### Films that contain sodium and their calculated electron affinity, band gap and ionisation energy

For 10 films that contain sodium, the electron affinity, band gap and ionisation energy were obtained from HSE06 calculations carried out in VASP 6.6.1, and the results are compiled below. The crystal structures had been relaxed beforehand with PBEsol.

| crystal | crystal structure | film | electron affinity (eV) | band gap (eV) | ionisation energy (eV) |
|---|---|---|---|---|---|
| NaAsF6(001) | Fm-3m | 12.1 Å | 3.985 | 7.540 | 11.5 |
| NaLi9O5(311) | – | 14 Å, Na at the surface | 1.088 | 2.390 | 3.5 |
| Na3LiS4(11-20) | P-6m2 | 10.8 Å | 2.572 | 2.273 | 4.8 |
| NaAgCl2(001) | – | 11 Å, Na at the surface | 2.377 | 3.272 | 5.6 |
| NaHO(010) | P2_1/m | 10.1 Å | 1.319 | 3.974 | 5.3 |
| NaBr(110) | rock salt | 4.2 Å | 2.004 | 5.035 | 7.0 |
| NaI(110) | rock salt | 11.3 Å | 2.071 | 4.179 | 6.3 |
| NaLiCl2(110) | P4/mmm | 8.1 Å | 1.160 | 6.547 | 7.7 |
| Na2YBiS4(11-20) | – | 8 Å, Y at the surface | 2.035 | 3.466 | 5.5 |
| NaAsHF5(001) | – | 8 Å, H at the surface | 2.018 | 7.517 | 9.5 |

A broad positive correlation between ionisation energy and band gap is observed, with a higher ionisation energy mostly going together with a larger band gap. This tendency is not followed by NaAgCl2(001) and NaHO(010). Although the ionisation energy of NaAgCl2(001) is higher (5.6 eV against 5.3 eV), its band gap of 3.272 eV is smaller than the 3.974 eV of NaHO(010). With 7.540 eV, the band gap of NaAsF6(001) is the largest in the set. The smallest band gap, 2.273 eV, is calculated for Na3LiS4(11-20).